The table lists the band gaps of 7 crystals that contain oxygen, which we calculate with HSEsol in the unnamed plane-wave code. The structures come from a prior relaxation with PBEsol. Unlike the other columns, the mean atomic mass depends only on the formula.

| crystal | structure | mean atomic mass (u) | band gap (eV) |
|---|---|---|---|
| Sr2ScMnO5F | Pmmm | 37.4 | 0.000 |
| VMnO4 | Cmmm | 28.3 | 0.000 |
| BaCaSn2O6 | P4/mmm | 51.1 | 2.860 |
| HgSO4 | Pmn2_1 | 49.4 | 3.137 |
| Sr2HfTiO6 | I4/m | 49.8 | 4.315 |
| La2Ti2O7 | Cmc2_1 | 44.1 | 4.353 |
| HfO2 | Pbca | 70.2 | 5.958 |

Crystals with a larger band gap mostly have a higher mean atomic mass as well. One exception involves La2Ti2O7 and BaCaSn2O6. The band gap of La2Ti2O7 is larger (4.353 eV against 2.860 eV), but its mean atomic mass is lower (44.1 u against 51.1 u). These results leave open whether all of the crystals can be made. Several exist only on paper.